# Films that contain lead compared by density of states near the Fermi level and work function

Here 8 films that contain lead appear with their density of states near the Fermi level and work function, each computed with PBEsol using GPAW 26.7.0.

```
crystal	crystal structure	film	DOS within 0.2 eV of the Fermi level (states/eV per atom)	work function (eV)
NaInPtPb(110)	F-43m	9.7 Å	0.32	3.09
CaCdPb(10-10)	P-62m	13.3 Å	0.39	3.27
PbBi(010)	P2_1/m	9.0 Å	0.42	4.02
LaInPb2(111)	–	8 Å, Pb at the surface	0.50	3.71
ScPb2Se3(001)	–	8 Å, Pb at the surface	0.51	3.22
AlPb(100)	C2/m	5.3 Å	0.57	3.86
PtPb4(001)	Ccce	6.7 Å	0.59	3.86
PbSb2(001)	–	7 Å, Sb at the surface	0.72	4.79
```

The table shows a tendency for the work function to increase with the density of states near the Fermi level. ScPb2Se3(001) breaks the pattern relative to PbBi(010). Its density of states near the Fermi level is higher (0.51 states/eV per atom against 0.42 states/eV per atom), and still its work function is smaller (3.22 eV against 4.02 eV).